The table lists formation energy, mean nearest-neighbour distance and Young's modulus for 8 crystals that contain platinum, calculated with PET-MAD-S 1.6 in UPET.

```
crystal      structure  formation energy (eV/atom)  mean nearest-neighbour distance (Å)  Young's modulus (GPa)
PdPtSiGe        P2_1/m                       -0.52                               2.4570                    158
GaPt6SiGe          P-6                       -0.53                               2.4803                     90
Rb4PdPtCl8      I4/mmm                       -1.63                               2.6182                     16
PtRu7             Fmm2                        0.01                               2.6494                    356
Pt2WMo              Pm                       -0.20                               2.7469                    304
ZnPt3       Cu3Au type                       -0.38                               2.7542                    185
La3Pt3As4        I-43d                       -1.25                               2.7559                    101
LiCdAu2Pt4        Pmmm                       -0.19                               2.7800                    117
```

- For the Young's modulus, the two ends of the table are Rb4PdPtCl8 at 16 GPa and PtRu7 at 356 GPa.
- In most pairs, the crystal with the higher formation energy also has the higher Young's modulus.
- Compare LiCdAu2Pt4 with ZnPt3. With -0.19 eV/atom, LiCdAu2Pt4 has a higher formation energy than ZnPt3 (-0.38 eV/atom), and still its Young's modulus of 117 GPa is lower than that of ZnPt3, which is 185 GPa.

These results do not show that each crystal can be made. Some of them exist only on paper.